Bulk modulus, shear modulus, mean nearest-neighbour distance and Poisson's ratio of crystals that contain platinum

The table lists the bulk modulus, shear modulus, mean nearest-neighbour distance and Poisson's ratio of 10 crystals that contain platinum, calculated with MEAM in LAMMPS 22 Jul 2025.

```
crystal,structure,bulk modulus (GPa),shear modulus (GPa),mean nearest-neighbour distance (Å),Poisson's ratio
Co7Pt,Fm-3m,214.24,86.17,2.576,0.323
Ni5Pt,C2/m,200.62,83.85,2.504,0.317
CoPt7,Fm-3m,268.90,69.89,2.750,0.380
NiPt7,P2/m,276.07,68.44,2.703,0.386
AlPt,CsCl type,242.03,67.94,2.631,0.372
V8Pt,I4/mmm,166.80,60.45,2.618,0.338
Cu3Pt2,R-3m,189.63,55.45,2.597,0.367
Cu5Pt,P2/m,155.43,48.44,2.561,0.359
Cu5Pt,Cmmm,152.82,47.50,2.567,0.359
AlPt,R-3m,213.14,46.58,2.594,0.398
```

CoPt7 has the largest mean nearest-neighbour distance in the table (2.750 Å). The smallest belongs to Ni5Pt (2.504 Å). The mean nearest-neighbour distance and the bulk modulus mostly rise together across the table. One exception is V8Pt. It has a larger mean nearest-neighbour distance than Co7Pt, 2.618 Å against 2.576 Å, but a lower bulk modulus, 166.80 GPa against 214.24 GPa. A near match in mean nearest-neighbour distance (2.576 Å for Co7Pt, 2.567 Å for Cu5Pt (Cmmm)) comes with a clear gap in bulk modulus (214.24 GPa against 152.82 GPa).